# Calculated lattice parameter a and density of states near the Fermi level for crystals of space group P-62m

These 6 crystals of space group P-62m are listed with their lattice parameter a and density of states near the Fermi level, which we calculated with AM05 in SIESTA. The mean atomic mass is not a calculated result. It follows directly from the formula.

```
crystal   a (Å)  mean atomic mass (u)  DOS within 0.2 eV of the Fermi level (states/eV per atom)
InAg5    5.0279                   109                                                       0.27
InPd5    4.8096                   108                                                       0.78
TaN      5.1763                    97                                                       0.10
Pd2Si    6.5034                    80                                                       0.20
InCu5    4.5896                    72                                                       0.30
Cu2Si    6.8648                    52                                                       0.20
```

- As the density of states near the Fermi level goes up, the lattice parameter a mostly goes down.
- Take Cu2Si and TaN: the density of states near the Fermi level is higher for Cu2Si (0.20 states/eV per atom against 0.10 states/eV per atom), but the lattice parameter a is larger (6.8648 Å against 5.1763 Å).
- The 3 crystals that contain indium have a mean density of states near the Fermi level of 0.45 states/eV per atom. For the others it is 0.17 states/eV per atom.